Values: lattice parameter b, band gap and mean nearest-neighbour distance of 9 crystals of space group P222_1 that contain sulfur, obtained from PBEsol calculations run in VASP. PBEsol usually gives band gaps smaller than those measured.

| crystal | b (Å) | band gap (eV) | mean nearest-neighbour distance (Å) |
|---|---|---|---|
| GeSnS4 | 9.5447 | 2.055 | 2.287 |
| MgZnCd2S4 | 11.3109 | 1.733 | 2.406 |
| AlGaAg2S4 | 10.4604 | 1.366 | 2.328 |
| Sc2CuAgS4 | 11.5425 | 1.255 | 2.373 |
| Al2AgAuS4 | 10.5260 | 1.209 | 2.315 |
| ScInAu2S4 | 11.3877 | 1.077 | 2.388 |
| Ga2AgAuS4 | 10.5669 | 0.388 | 2.333 |
| GaInAu2S4 | 11.1038 | 0.000 | 2.389 |
| InTlAu2S4 | 11.7653 | 0.000 | 2.391 |

The lattice parameter b is largest for InTlAu2S4, at 11.7653 Å, and smallest for GeSnS4, at 9.5447 Å. Crystals with a larger lattice parameter b mostly have a larger mean nearest-neighbour distance as well. Sc2CuAgS4 goes against this: its lattice parameter b is larger than that of MgZnCd2S4 (11.5425 Å against 11.3109 Å), yet its mean nearest-neighbour distance is smaller (2.373 Å against 2.406 Å). For the 3 crystals that contain indium, the lattice parameter b averages 11.4189 Å. For the others it averages 10.6586 Å.